### Data on crystals of space group P-42m: density, mean nearest-neighbour distance and formation energy

The table below gives the density, mean nearest-neighbour distance and formation energy of 9 crystals of space group P-42m, calculated with PET-OMat-S in UPET 0.3.1. The mean atomic mass is not a calculated result but follows from the formula.

| crystal | density (g/cm³) | mean nearest-neighbour distance (Å) | formation energy (eV/atom) | mean atomic mass (u) |
|---|---|---|---|---|
| Cu2HgI4 | 5.73 | 2.67 | -0.34 | 119 |
| Al5In3Au4 | 8.48 | 2.67 | -0.34 | 106 |
| Ga2FeTe4 | 5.38 | 2.63 | -0.18 | 101 |
| MgZn5As4 | 4.98 | 2.58 | -0.06 | 65 |
| Mg5CdAs4 | 3.61 | 2.69 | -0.37 | 53 |
| Si6GeSn | 3.33 | 2.42 | 0.08 | 45 |
| Si5SnC2 | 3.67 | 2.11 | 0.38 | 35 |
| ScAl2InN4 | 4.36 | 1.98 | -1.05 | 34 |
| Al5Ga2InN8 | 4.52 | 1.93 | -1.00 | 31 |

- Where the mean atomic mass is higher, the density is generally higher too.
- Compare Mg5CdAs4 with Al5Ga2InN8: the mean atomic mass is 53 u for Mg5CdAs4 and 31 u for Al5Ga2InN8, so higher for Mg5CdAs4, whereas the density of Mg5CdAs4, 3.61 g/cm³, is lower than that of Al5Ga2InN8, 4.52 g/cm³.
- Density equals the mean atomic mass divided by the volume per atom. For Mg5CdAs4 the volume per atom is 24.543 Å³ and for Al5Ga2InN8 it is 11.512 Å³, and this outweighs the heavier atoms of Mg5CdAs4, making it the less dense crystal.
- Of the crystals listed, Al5In3Au4 has the highest density (8.48 g/cm³) and Si6GeSn the lowest density (3.33 g/cm³).
- Of the crystals listed, 3 contain indium. Their mean density is 5.79 g/cm³, compared with 4.45 g/cm³ for the others.